# Maximum zone-centre phonon frequency without LO shift and Young's modulus: calculated values for crystals of space group Cm that contain sulfur

The 11 crystals of space group Cm that contain sulfur in this table are compared by maximum zone-centre phonon frequency without LO shift and Young's modulus. The calculations used MACE-MPA-0+D3(BJ) and were run in MACE 0.3.16. The mean atomic mass is obtained from the formula alone and is not an outcome of the calculations.

| crystal | max. phonon at Γ, no LO shift (cm⁻¹) | Young's modulus (GPa) | mean atomic mass (u) |
|---|---|---|---|
| W2TeSe2S | 364.84 | 92.05 | 114.2 |
| Bi2Sb2Te3S3 | 230.83 | 41.30 | 114.0 |
| Pt2SnSe3S3 | 326.14 | 60.48 | 93.6 |
| W3Se2S4 | 412.35 | 101.48 | 93.1 |
| Sn3Se5S | 275.35 | 43.20 | 87.0 |
| Sn3Se4S2 | 290.50 | 46.07 | 81.8 |
| ZrHf3Se2S6 | 323.51 | 62.36 | 81.4 |
| BiSb3S6 | 281.90 | 38.34 | 76.7 |
| Zr2Se3S | 293.54 | 59.39 | 75.2 |
| Mo3Te2S4 | 419.42 | 96.01 | 74.6 |
| Ga8Se7S | 306.52 | 52.28 | 71.4 |

As a rule, a higher maximum zone-centre phonon frequency without LO shift goes with a higher Young's modulus, though not in every case. Compare Pt2SnSe3S3 (maximum zone-centre phonon frequency without LO shift 326.14 cm⁻¹, Young's modulus 60.48 GPa) with ZrHf3Se2S6 (maximum zone-centre phonon frequency without LO shift 323.51 cm⁻¹, Young's modulus 62.36 GPa). The maximum zone-centre phonon frequency without LO shift is higher for Pt2SnSe3S3, but the Young's modulus is lower, contrary to the tendency. Of the crystals listed, W3Se2S4 has the highest Young's modulus, 101.48 GPa, and BiSb3S6 has the lowest, 38.34 GPa.